## Computed Grüneisen parameter and c-axis thermal expansion coefficient at 300 K, crystals of space group P3m1

For 14 crystals of space group P3m1, the table gives the Grüneisen parameter and c-axis thermal expansion coefficient at 300 K as calculated with PET-OMAD-S in UPET.

| crystal | Grüneisen parameter at 300 K | c-axis thermal expansion coefficient at 300 K (×10⁻⁶/K) |
|---|---|---|
| AlCuAg | 1.17 | 4.47 |
| Ga2SbAs | 0.83 | 1.79 |
| AlGa2N3 | 0.80 | 3.57 |
| GaAlN2 | 0.72 | 4.58 |
| MgBeSe2 | 0.71 | 16.88 |
| InAlN2 | 0.65 | 1.78 |
| AlGa2Sb3 | 0.64 | 4.97 |
| AlInSbP | 0.62 | 3.08 |
| AlGa2As3 | 0.60 | 5.02 |
| AlGa2P3 | 0.52 | 4.51 |
| Al2GaAs2P | 0.50 | 2.85 |
| CdHgSeS | 0.49 | 7.27 |
| MgHgS2 | 0.43 | 8.17 |
| Si5Ge | 0.33 | 2.11 |

Sorting by c-axis thermal expansion coefficient at 300 K does not bring the Grüneisen parameter values into any clear order.